For 13 crystals that contain oxygen, the formation energy and Young's modulus were calculated with MACE-MPA-0+D3(BJ), using MACE. The values are collected below. The column for mean atomic mass is taken from the formula alone.

| crystal | formation energy (eV/atom) | mean atomic mass (u) | Young's modulus (GPa) |
|---|---|---|---|
| YTaO4 (P2_1) | -3.41 | 56 | 204 |
| La2ScAlO6 (R-3) | -3.67 | 45 | 208 |
| SrO (rock salt) | -3.00 | 52 | 150 |
| AgSbH4O4 (P2/m) | -0.98 | 30 | 39 |
| BaSrZr2O6 (Cmcm) | -3.47 | 50 | 202 |
| TaNbAl2O8 (Cm) | -3.04 | 38 | 193 |
| TaAg3Sb2O9 (P-3m1) | -1.44 | 59 | 218 |
| LuYO3 (C2/m) | -3.81 | 62 | 153 |
| La3YI4O4 (I4mm) | -3.09 | 90 | 64 |
| YSc2InO6 (R3) | -3.24 | 39 | 182 |
| Ti2SnPbO6 (I4mm) | -2.51 | 52 | 81 |
| YAlGa2O6 (R3) | -2.73 | 35 | 203 |
| ZrGeO4 (P4/nbm) | -2.73 | 38 | 200 |

The formation energies do not follow the Young's moduli in any clear way in these data. No crystal here has a Young's modulus above that of TaAg3Sb2O9, which is 218 GPa, and none has one below that of AgSbH4O4, which is 39 GPa. Split by whether they contain tantalum, the crystals give mean Young's moduli of 205 GPa (the 3 that do) and 148 GPa (the rest).